The table below lists substitution energy and density of states near the Fermi level for 7 selenium-doped crystals that contain sulfur, calculated with PBEsol in the unnamed plane-wave code.

| crystal | crystal structure | defect | substitution energy (eV) | DOS within 0.4 eV of the Fermi level (states/eV per atom) |
|---|---|---|---|---|
| Cu2GeS3 | Imm2 | Se-doped, cell of 30 atoms | 0.382 | 0.15 |
| HfTaNb2S8 | – | Se-doped, sheet, cell of 36 atoms | 0.382 | 0.36 |
| In2FeS4 | spinel | Se-doped, cell of 28 atoms | 0.311 | 0.38 |
| Re3SnTe4S4 | R3m | Se-doped, cell of 48 atoms | 0.391 | 0.41 |
| Zr2S | CdI2 type | Se-doped, cell of 27 atoms | 1.172 | 0.56 |
| V5S4 | I4/m | Se-doped, cell of 27 atoms | 0.845 | 0.62 |
| Cu2PS4 | I-42m | Se-doped, cell of 56 atoms | 2.338 | 0.64 |

A higher substitution energy mostly goes together with a higher density of states near the Fermi level in this table. An exception is found in Se-doped Cu2GeS3 and Se-doped In2FeS4: the substitution energy of Se-doped Cu2GeS3 is higher (0.382 eV against 0.311 eV), but its density of states near the Fermi level of 0.15 states/eV per atom is lower than the 0.38 states/eV per atom of Se-doped In2FeS4. Each defect is neutral. Atoms added or removed are exchanged with the pure elements, and the energies refer to this.